Calculated density, elastic constant C12 and elastic constant C44 for crystals that contain manganese

Below are density, elastic constant C12 and elastic constant C44 of 13 crystals that contain manganese. All values come from HSE06 calculations run in the unnamed plane-wave code.

```json
[
  {"crystal": "SrMnWO6 (P312)", "density (g/cm³)": 5.9, "C12 (GPa)": 110, "C44 (GPa)": 39.22},
  {"crystal": "MnZnF6 (Fm-3m)", "density (g/cm³)": 3.5, "C12 (GPa)": 44, "C44 (GPa)": 21.43},
  {"crystal": "SrMnTeO6 (P312)", "density (g/cm³)": 5.0, "C12 (GPa)": 105, "C44 (GPa)": 42.98},
  {"crystal": "TiMnIrGe (F-43m)", "density (g/cm³)": 11.5, "C12 (GPa)": 159, "C44 (GPa)": 145.46},
  {"crystal": "BaMnF6 (Fm-3m)", "density (g/cm³)": 3.0, "C12 (GPa)": 11, "C44 (GPa)": 5.50},
  {"crystal": "CaMnF6 (Fm-3m)", "density (g/cm³)": 2.6, "C12 (GPa)": 14, "C44 (GPa)": 10.73},
  {"crystal": "HfMnIrGe (F-43m)", "density (g/cm³)": 14.1, "C12 (GPa)": 149, "C44 (GPa)": 110.06},
  {"crystal": "MnCoRhGe (F-43m)", "density (g/cm³)": 9.1, "C12 (GPa)": 129, "C44 (GPa)": 104.18},
  {"crystal": "SrMnF6 (Fm-3m)", "density (g/cm³)": 2.8, "C12 (GPa)": 12, "C44 (GPa)": 7.51},
  {"crystal": "MgMnF6 (Fm-3m)", "density (g/cm³)": 3.0, "C12 (GPa)": 28, "C44 (GPa)": 26.25},
  {"crystal": "ZrMnIrGe (F-43m)", "density (g/cm³)": 11.5, "C12 (GPa)": 145, "C44 (GPa)": 107.79},
  {"crystal": "Mn2Al (I4/mmm)", "density (g/cm³)": 6.8, "C12 (GPa)": 64, "C44 (GPa)": 177.54},
  {"crystal": "SrMnSO6 (P312)", "density (g/cm³)": 4.3, "C12 (GPa)": 117, "C44 (GPa)": 49.14}
]
```

As a rule, though not without exceptions, a crystal with a higher density also has a higher elastic constant C12. Not every pair follows this. For Mn2Al the density is 6.8 g/cm³, for SrMnSO6 it is 4.3 g/cm³, yet the elastic constant C12 of Mn2Al, at 64 GPa, is lower than the 117 GPa of SrMnSO6.